Here we have 7 crystals of two elements, and for each one the table lists the product of resistivity and mean free path, Drude plasma energy and volume per atom, all calculated with LDA in VASP.

| crystal | structure | resistivity × mean free path (×10⁻¹⁶ Ω m²) | Drude plasma energy (eV) | volume per atom (Å³) |
|---|---|---|---|---|
| TaW | CsCl type | 6.463 | 8.42 | 16.3 |
| TiMo | CsCl type | 3.594 | 8.93 | 14.9 |
| PtIr | R-3m | 4.154 | 8.64 | 14.4 |
| AlPd | CsCl type | 7.882 | 8.20 | 13.8 |
| CuW | P4/mmm | 5.924 | 7.65 | 13.3 |
| MoSi2 | I4/mmm | 51.446 | 2.42 | 13.1 |
| LuH2 | fluorite | 13.535 | 5.14 | 9.9 |

If we look down the volume per atom column, TaW has the largest volume per atom, 16.3 Å³, while LuH2 has the smallest volume per atom, 9.9 Å³. There's a trend here: go to a higher Drude plasma energy and the volume per atom tends to be larger too. Take TiMo and TaW, though. The Drude plasma energy of TiMo is higher, 8.93 eV to 8.42 eV, but its volume per atom, at 14.9 Å³, is smaller than the 16.3 Å³ of TaW.